### Work function, surface energy and mean nearest-neighbour distance of films with (100) faces that contain germanium

This table holds calculated work function, surface energy and mean nearest-neighbour distance for 10 films with (100) faces that contain germanium. The method was r2SCAN, and the program VASP 6.6.1.

```
crystal	crystal structure	film	work function (eV)	surface energy (J/m²)	mean nearest-neighbour distance (Å)
CoPtSiGe(100)	Pmn2_1	7.0 Å	4.81	1.863	2.292
NiPtGe2(100)	Pmn2_1	7.2 Å	4.79	1.387	2.383
Cu3Ge(100)	Pmmn	8.3 Å	4.76	1.044	2.545
TiSiGe(100)	Fdd2	4.9 Å	4.73	1.137	2.352
TiNiGe2(100)	Pmn2_1	7.7 Å	4.42	1.200	2.456
NbWGe4(100)	C2/m	12.5 Å	4.33	1.428	2.678
HfTiSi3Ge(100)	C2	8.6 Å	4.13	1.649	2.524
SrPd2Ge2(100)	I4/mmm	8.7 Å	3.85	0.989	2.622
LaNi2Ge2(100)	I4/mmm	6.2 Å	3.81	1.411	2.470
LaScGe(100)	I4/mmm	8.6 Å	3.07	1.179	2.931
```

A larger work function mostly goes together with a smaller mean nearest-neighbour distance in this table. Compared with LaNi2Ge2(100), NbWGe4(100) has a larger work function, 4.33 eV against 3.81 eV. Its mean nearest-neighbour distance, however, is larger: 2.678 Å against 2.470 Å.

Cu3Ge(100) and TiNiGe2(100) form a further pair that does not follow the tendency. For Cu3Ge(100) the work function is 4.76 eV and for TiNiGe2(100) it is 4.42 eV, so the work function of Cu3Ge(100) is larger. The mean nearest-neighbour distance of Cu3Ge(100), 2.545 Å, is still larger than that of TiNiGe2(100), 2.456 Å. The work function ranges from 3.07 eV for LaScGe(100) to 4.81 eV for CoPtSiGe(100).